### Calculated minimum direct gap and layer spacing of sheets that contain arsenic

We calculated the minimum direct gap and layer spacing of 11 sheets that contain arsenic with r2SCAN+D3(BJ). The runs were done in VASP. The table shows the results.

| crystal | minimum direct gap (eV) | layer spacing (Å) |
|---|---|---|
| AsPO4 | 4.73 | 4.13 |
| As2O3 | 4.23 | 4.51 |
| As2S3 | 2.52 | 4.88 |
| SbAsO4 | 3.95 | 5.37 |
| TiZnAs2S8 | 0.62 | 6.14 |
| SbAsI3Cl3 | 2.83 | 6.49 |
| GeAs | 1.36 | 6.80 |
| As2Se3 | 0.96 | 6.82 |
| SbAsI6 | 2.29 | 6.87 |
| AsPTe3 | 0.71 | 7.26 |
| As2Te3 | 0.74 | 7.28 |

- The minimum direct gap and the layer spacing tend to move in opposite directions. A larger minimum direct gap mostly goes with a smaller layer spacing.
- The tendency does not hold for SbAsI6 and TiZnAs2S8. The minimum direct gap of SbAsI6 is larger (2.29 eV, against 0.62 eV for TiZnAs2S8). Its layer spacing is larger (6.87 Å, against 6.14 Å).
- The largest value of the minimum direct gap is 4.73 eV, for AsPO4. The smallest is 0.62 eV, for TiZnAs2S8.
- Among the crystals, 3 contain oxygen. On average, their minimum direct gap is 4.30 eV. The remaining crystals average 1.50 eV.